A table of crystals that contain lead and their effective electron mass and density

Here are 6 crystals that contain lead with their effective electron mass and density. None of these numbers were measured. They come from BLYP calculations run in SIESTA 5.4.2. The volumes here come from BLYP, which usually makes them slightly larger than measured. The densities are therefore slightly too low.

| crystal | structure | electron mass (mₑ) | density (g/cm³) |
|---|---|---|---|
| ZrHfPb2O6 | P4mm | 0.346 | 8.5 |
| HfSi3PbO9 | P-6c2 | 1.721 | 5.0 |
| La2PbO4 | Cmcm | 0.662 | 6.8 |
| ScTaPd2Pb2 | R3m | 0.600 | 10.2 |
| SrLa4PbO8 | Amm2 | 1.944 | 6.2 |
| ZrSnPb2O6 | P4mm | 0.463 | 7.8 |

The density ranges from 5.0 g/cm³ for HfSi3PbO9 up to 10.2 g/cm³ for ScTaPd2Pb2. Crystals with a higher density mostly have a smaller effective electron mass. The rule is not strict, though. Not every crystal fits. ScTaPd2Pb2 has a higher density than ZrHfPb2O6, 10.2 g/cm³ against 8.5 g/cm³. Yet its effective electron mass is larger, 0.600 mₑ against 0.346 mₑ.